### Crystals with the rock-salt structure: density of states near the Fermi level, lattice parameter a and Fermi velocity

Calculated density of states near the Fermi level, lattice parameter a and Fermi velocity are given for 14 crystals with the rock-salt structure. The calculations used PBEsol and were run in SIESTA. The column of mean atomic mass is included for reference and is determined by composition alone.

```
crystal  DOS within 0.2 eV of the Fermi level (states/eV per atom)   a (Å)  mean atomic mass (u)  mean Fermi velocity (×10⁵ m/s)
CuBi                                                           0.5  5.5631                 136.3                           11.90
AgBi                                                           0.5  5.8807                 158.4                           11.46
HfN                                                            0.3  4.5066                  96.2                           11.32
YS                                                             0.4  5.4667                  60.5                            9.21
BiS                                                            0.7  5.9027                 120.5                            8.61
GeC                                                            0.4  4.3788                  42.3                            7.27
PdO                                                            0.6  4.4590                  61.2                            6.60
VC                                                             0.5  4.1312                  31.5                            4.82
CuO                                                            0.7  4.1769                  39.8                            4.78
CrC                                                            1.0  4.0328                  32.0                            3.28
HgO                                                            0.4  4.8347                 108.3                            3.11
CrN                                                            1.2  4.0865                  33.0                            2.34
CoO                                                            1.9  4.1775                  37.5                            1.29
KS                                                             3.5  6.3466                  35.6                            1.18
```

Of the crystals listed, KS has the largest lattice parameter a, at 6.3466 Å, and CrC the smallest, at 4.0328 Å. A larger lattice parameter a mostly goes with a higher mean atomic mass in this set. KS and HfN do not follow this tendency. KS has the larger lattice parameter a (6.3466 Å against 4.5066 Å), but its mean atomic mass (35.6 u) is lower than that of HfN (96.2 u). The 3 crystals that contain sulfur have a mean lattice parameter a of 5.9053 Å. For the others the mean is 4.5662 Å.